Mean nearest-neighbour distance and formation energy for a set of crystals of space group P3m1

The table below lists the mean nearest-neighbour distance and formation energy of 7 crystals of space group P3m1, as calculated with PBEsol in GPAW. The mean atomic mass in the table is not a result of the calculations but follows directly from the chemical formula.

```
crystal     mean nearest-neighbour distance (Å)  formation energy (eV/atom)  mean atomic mass (u)
MgCd2Te3                                   2.79                      −0.526                105.32
ZrHfNbSe6                                  2.74                      −0.792                 92.94
Al2InAs3                                   2.48                      −0.333                 65.59
Cd8SeS7                                    2.53                      −0.628                 75.17
Zr3Al2MoN2                                 2.36                      −0.984                 56.45
InAgSe2                                    2.58                      −0.294                 95.16
YScBN3                                     2.13                      −0.708                 31.12
```

The largest mean nearest-neighbour distance in the table belongs to MgCd2Te3 (2.79 Å), the smallest to YScBN3 (2.13 Å). Taken as a whole, the data suggest that a higher mean atomic mass is usually accompanied by a larger mean nearest-neighbour distance. InAgSe2 and ZrHfNbSe6 illustrate that the relation is not strict: InAgSe2 has the higher mean atomic mass of the two (95.16 u against 92.94 u), yet the smaller mean nearest-neighbour distance (2.58 Å against 2.74 Å).